# Data on crystals of space group I-4m2: effective hole mass, minimum direct gap, mean nearest-neighbour distance and density

This table collects calculated effective hole mass, minimum direct gap, mean nearest-neighbour distance and density for 16 crystals of space group I-4m2, obtained with PBEsol as implemented in Quantum ESPRESSO.

| crystal | hole mass (mₑ) | minimum direct gap (eV) | mean nearest-neighbour distance (Å) | density (g/cm³) |
|---|---|---|---|---|
| MgCd4Se5 | 0.22 | 0.8 | 2.6168 | 5.191 |
| Cd7Se2S5 | 0.24 | 0.7 | 2.5461 | 5.088 |
| Al2GaSbAs2 | 0.15 | 0.9 | 2.5032 | 4.414 |
| AlIn4P5 | 0.17 | 0.9 | 2.4929 | 4.391 |
| AlGa4SbAs4 | 0.07 | 0.4 | 2.4793 | 5.073 |
| AlGa2As3 | 0.12 | 0.8 | 2.4527 | 4.761 |
| Ga3SbP2 | 0.12 | 0.5 | 2.4217 | 4.802 |
| AlGa2As2P | 0.17 | 1.3 | 2.4114 | 4.396 |
| Al2InP3 | 0.28 | 1.7 | 2.3997 | 3.303 |
| YSc2InN4 | 0.39 | 0.7 | 2.2369 | 5.884 |
| Al3P2N | 0.37 | 0.8 | 2.1624 | 2.644 |
| Be5SeS4 | 0.46 | 2.8 | 2.1123 | 2.852 |
| HfTiO4 | 2.49 | 2.5 | 1.9780 | 6.364 |
| SnSiO4 | 2.75 | 2.8 | 1.8324 | 5.211 |
| Hf2TiSiO8 | 5.18 | 3.8 | 1.7801 | 6.803 |
| HfSiGeSnO8 | 2.38 | 2.9 | 1.7599 | 6.529 |

Crystals with a larger minimum direct gap mostly have a larger effective hole mass as well. Compared with YSc2InN4, AlGa2As2P has the larger minimum direct gap (1.3 eV against 0.7 eV), but its effective hole mass, 0.17 mₑ, is smaller than the 0.39 mₑ of YSc2InN4. Split by whether they contain silicon, the crystals give mean values of minimum direct gap of 3.2 eV for the 3 that do and 1.1 eV for those that do not. For minimum direct gap, the extremes are Hf2TiSiO8 with 3.8 eV and AlGa4SbAs4 with 0.4 eV.